Calculated values of minimum optical phonon frequency and lattice parameter a for crystals of space group Fm-3m that contain oxygen

In the following table you will find 10 crystals of space group Fm-3m that contain oxygen together with their minimum optical phonon frequency and lattice parameter a. All of these numbers were calculated with SevenNet-0+D3(BJ) in SevenNet.

```
crystal,min. optical phonon at Γ (cm⁻¹),a (Å)
Sr2ZrPbO6,-187.5,8.43
NaCeTi2O6,-201.1,7.73
Ba2TiPbO6,63.2,8.31
Ba2HfTiO6,116.0,8.18
BaSrZr2O6,-140.0,8.41
NaTi2BiO6,-241.8,7.73
Ba2NbAlO6,127.5,8.02
NaScTi2O6,-322.1,7.63
Ba2TaAsO6,-261.2,8.33
Ba2ZrTiO6,111.6,8.23
```

Knowing the lattice parameter a of a crystal in this table tells me little about its minimum optical phonon frequency. I find the highest minimum optical phonon frequency for Ba2NbAlO6, 127.5 cm⁻¹, and the lowest for NaScTi2O6, −322.1 cm⁻¹. In the table below I list a negative frequency wherever the calculation gave an imaginary one. An imaginary frequency means that the structure is not stable in this form.